# Point defects in crystals that contain silicon, density of states near the Fermi level and distance to the site's neighbours

The following 8 point defects in crystals that contain silicon are listed with their density of states near the Fermi level and distance to the site's neighbours, as calculated in VASP 6.6.1 with LAK.

| crystal | crystal structure | defect | DOS within 0.4 eV of the Fermi level (states/eV per atom) | mean distance to neighbours (Å) |
|---|---|---|---|---|
| Ti2TaSiC2 | P-6m2 | 25% W | 0.377 | 2.2024 |
| SiSn | Cm | 25% Ga | 0.229 | 2.5253 |
| Si3Ge4Sn3C2 | Pmm2 | 25% As | 0.259 | 2.5664 |
| Si6SnC | R3m | Bi-doped, cell of 32 atoms | 0.118 | 2.5779 |
| W3Si5Ge | Fmm2 | Ga-doped, cell of 27 atoms | 0.157 | 2.6704 |
| PtSi | Pnma | 25% Pd, −2% biaxial strain in the (001) plane | 0.264 | 2.6763 |
| Si2Ge3Sn | P3m1 | Bi-doped, cell of 24 atoms | 0.124 | 2.7934 |
| LaSi | Cmcm | 12.5% Zr | 0.629 | 3.4005 |

Sorting by density of states near the Fermi level gives no clear pattern in distance to the site's neighbours. Of the crystals listed, LaSi with 12.5% Zr has the highest density of states near the Fermi level and Bi-doped Si6SnC the lowest. Of the crystals listed, 4 contain tin. Their mean density of states near the Fermi level is 0.182 states/eV per atom, against 0.357 states/eV per atom for the others.